Listed below are 6 crystals that contain manganese together with their formation energy and volume per atom, as calculated in MACE at the MACE-MPA-0 level. The mean atomic mass in the table is not a calculated result. It follows directly from the chemical formula.

| crystal | structure | mean atomic mass (u) | formation energy (eV/atom) | volume per atom (Å³) |
|---|---|---|---|---|
| TaMn2 | P6_3/mmc | 97 | -0.2892 | 13.044 |
| Mn3Ga | P6_3/mmc | 59 | -0.0733 | 12.470 |
| LuMn2Si2 | I4/mmm | 68 | -0.6583 | 15.198 |
| Mn7Co | Cmmm | 55 | -0.0112 | 11.129 |
| Mg2MnB6 | C2/m | 19 | -0.1812 | 8.784 |
| Mn2GaCo4Ge | R-3m | 61 | -0.2640 | 11.816 |

There is a tendency, rather than a strict rule, for a higher mean atomic mass to accompany a larger volume per atom. The trend does not hold for TaMn2 and LuMn2Si2. Although the mean atomic mass of TaMn2 is higher (97 u against 68 u), its volume per atom of 13.044 Å³ is smaller than the 15.198 Å³ of LuMn2Si2.